We calculate the gap between filled and empty levels, change in volume per atom and distance to the site's neighbours of 13 point defects in crystals that contain lanthanum with r2SCAN, using the unnamed plane-wave code, and collect the values in the table below.

| crystal | crystal structure | defect | gap between filled and empty levels (eV) | change in volume (%) | mean distance to neighbours (Å) |
|---|---|---|---|---|---|
| La2MgGeO6 | R-3 | Bi-doped, cell of 70 atoms | 0.60 | 3.0 | 2.150 |
| LaYO3 | P-3m1 | 4.17% F | 0.00 | 0.4 | 2.377 |
| La3SO3 | R-3 | As-doped, cell of 28 atoms | 0.04 | 1.4 | 3.062 |
| LaGaS2O | Pbcm | Cl-doped, cell of 40 atoms | 0.00 | 2.3 | 2.569 |
| LaBr2Cl | Pm | 25% Ca | 0.10 | 0.6 | 3.082 |
| LaTa2AgO7 | I-4m2 | Nb-doped, cell of 44 atoms | 1.70 | 0.0 | 2.010 |
| La2O3 | P-3m1 | Br-doped, cell of 45 atoms | 0.00 | 4.0 | 2.848 |
| LaYNb2O8 | C2 | 10% Zr | 0.02 | 0.2 | 2.017 |
| Ba2LaTaO6 | R-3 | F-doped, cell of 30 atoms | 0.00 | 0.8 | 2.275 |
| LaAsO4 | I4_1/a | Sn-doped, cell of 24 atoms | 0.00 | 3.2 | 1.955 |
| La2Si2O7 | P2_1/m | Cl-doped, cell of 44 atoms | 0.46 | 2.2 | 2.094 |
| LiLa2FeO6 | R-3 | Hf-doped, cell of 40 atoms | 0.10 | 0.4 | 2.438 |
| La2MgMnO6 | R-3 | Ca-doped, cell of 40 atoms | 2.72 | 2.9 | 2.184 |

The distance to the site's neighbours ranges from 1.955 Å for Sn-doped LaAsO4 to 3.082 Å for LaBr2Cl with 25% Ca. We find no clear connection between the gap between filled and empty levels and the distance to the site's neighbours of these crystals.